Elastic constant C44 and formation energy: results for crystals of space group I-4m2

We ran PET-MAD-S 1.6+D3(BJ) calculations in UPET for 11 crystals of space group I-4m2. The table shows the resulting elastic constant C44 and formation energy.

```
crystal    C44 (GPa)  formation energy (eV/atom)
MgScS2I         16.5                     -1.6650
In3As2P         35.5                     -0.3615
Ga3In2N5       116.6                     -0.4480
Si4PbC5        163.1                      0.1265
Zn3Te2S         37.9                     -0.6790
Al2BAsP2        72.7                     -0.3335
Mg5Te4S         19.7                     -1.1676
Mg3Te2S         22.1                     -1.2432
Si4GeC5        228.1                     -0.2214
Al2InBi3        30.1                      0.0135
GaIn2As2N       47.5                     -0.1932
```

- A higher elastic constant C44 tends to go with a higher formation energy.
- Ga3In2N5 and Al2InBi3 break the trend. With 116.6 GPa, the elastic constant C44 of Ga3In2N5 is higher than the 30.1 GPa of Al2InBi3. The formation energy of Ga3In2N5 is lower, though: -0.4480 eV/atom against 0.0135 eV/atom.
- Crystals that contain magnesium (3 of them) average -1.3586 eV/atom in formation energy, the rest -0.2621 eV/atom.
- Of all crystals here, Si4PbC5 has the highest formation energy (0.1265 eV/atom) and MgScS2I the lowest formation energy (-1.6650 eV/atom).